The table below collects the degree of spin polarisation near the Fermi level, net spin moment per atom, Poisson's ratio and maximum zone-centre phonon frequency without LO shift for 6 crystals that contain nickel. Every value comes from a PBE calculation carried out in VASP.

```
crystal,degree of spin polarisation (%),net moment per atom (μB),Poisson's ratio,"max. phonon at Γ, no LO shift (cm⁻¹)"
MnTlNi2 (Heusler),33.4,1.07,0.407,197.39
MnAlNiPd (P4mm),28.1,1.06,0.380,300.51
CoNiPt2 (Pmmm),57.1,0.83,0.297,223.95
NiPd (WC type),83.6,0.55,0.366,240.57
NiPd (Pmmn),80.1,0.53,0.348,230.34
NiMo (P4/mmm),11.9,0.04,0.330,233.62
```

Across the table, crystals with a larger net spin moment per atom tend to have a higher Poisson's ratio as well, although the trend is not strict. Set against NiPd (Pmmn), CoNiPt2 breaks the pattern: with 0.83 μB its net spin moment per atom is larger than the 0.53 μB of NiPd (Pmmn), but with 0.297 its Poisson's ratio is lower than the 0.348 of NiPd (Pmmn). The Poisson's ratio is highest for MnTlNi2, with 0.407, and lowest for CoNiPt2, with 0.297.